Results for crystals that contain silicon: density of states near the Fermi level and mean nearest-neighbour distance

Listed here are the density of states near the Fermi level and mean nearest-neighbour distance of 12 crystals that contain silicon, as obtained from PBEsol calculations run in VASP 6.6.1.

```
crystal      structure  DOS within 0.2 eV of the Fermi level (states/eV per atom)  mean nearest-neighbour distance (Å)
ZrNbSi4           Amm2                                                       0.45                                2.539
Cr3Mo3Si2          R32                                                       0.64                                2.398
ZrNi3Si3Ge          Pm                                                       0.38                                2.339
Ni3Pd3Si2Ge        P-6                                                       0.25                                2.368
Co2WSi         Heusler                                                       1.39                                2.485
W2SiB            P-6m2                                                       0.58                                2.332
Co2AgPd2Si5       P4mm                                                       0.51                                2.496
PdPtSi           I-4m2                                                       0.43                                2.454
Co2NiIrSi4          Pm                                                       0.41                                2.283
TiNiSi           P-62m                                                       0.63                                2.404
PdPtSiSn        Pmc2_1                                                       0.24                                2.456
Y2AlSi2           Immm                                                       0.47                                2.666
```

The highest density of states near the Fermi level in the table belongs to Co2WSi, at 1.39 states/eV per atom. The lowest belongs to PdPtSiSn, at 0.24 states/eV per atom. Sorting the crystals by density of states near the Fermi level does not bring the mean nearest-neighbour distance into any recognisable order. The mean density of states near the Fermi level is 0.77 states/eV per atom for the 3 crystals that contain cobalt and 0.45 states/eV per atom for all others.